Using VASP at the PBEsol level, we calculated the density of states near the Fermi level and mean nearest-neighbour distance of 13 crystals of space group I-4m2. The results are tabulated below.

| crystal | DOS within 0.2 eV of the Fermi level (states/eV per atom) | mean nearest-neighbour distance (Å) |
|---|---|---|
| VMnC | 0.826 | 1.907 |
| HfNbO4 | 0.701 | 2.037 |
| NbAl2Ir | 0.647 | 2.721 |
| ZrTi2WSi4 | 0.550 | 2.515 |
| NbAl2Ru | 0.537 | 2.753 |
| GaGeSbTe4 | 0.490 | 2.891 |
| MgGaIn | 0.441 | 2.853 |
| MgGaCd | 0.427 | 2.817 |
| AlSb2As2N | 0.378 | 2.365 |
| W2Ge3C5 | 0.357 | 1.985 |
| CaNiAgP2 | 0.260 | 2.468 |
| AlCuAu2 | 0.251 | 2.688 |
| SnAsO4 | 0.150 | 1.999 |

Of the crystals listed, GaGeSbTe4 has the largest mean nearest-neighbour distance (2.891 Å) and VMnC the smallest (1.907 Å). In this table, the mean nearest-neighbour distance and the density of states near the Fermi level show no clear relationship. For HfNbO4, the mean nearest-neighbour distance is 2.037 Å and the density of states near the Fermi level 0.701 states/eV per atom. For SnAsO4, the figures are 1.999 Å and 0.150 states/eV per atom, so a similar mean nearest-neighbour distance comes with a clearly different density of states near the Fermi level.